# Crystals of space group Pa-3 that contain selenium: density, Young's modulus and lattice parameter a

Here we collect calculated values of the density, Young's modulus and lattice parameter a for 7 crystals of space group Pa-3 that contain selenium. Every value comes from PBEsol calculations run in VASP.

| crystal | density (g/cm³) | Young's modulus (GPa) | a (Å) |
|---|---|---|---|
| CdSe2 | 6.21 | 53 | 6.61 |
| PdSe2 | 7.54 | 68 | 6.15 |
| PtSe2 | 10.13 | 105 | 6.14 |
| CuSe2 | 6.65 | 82 | 6.05 |
| OsSe2 | 11.02 | 285 | 5.94 |
| NiSe2 | 7.25 | 126 | 5.83 |
| FeSe2 | 7.70 | 269 | 5.69 |

The lattice parameter a and the Young's modulus tend to move in opposite directions: a larger lattice parameter a mostly goes with a lower Young's modulus. The trend does not hold for PtSe2 and CuSe2. Although the lattice parameter a of PtSe2 is larger (6.14 Å against 6.05 Å), its Young's modulus of 105 GPa is higher than the 82 GPa of CuSe2.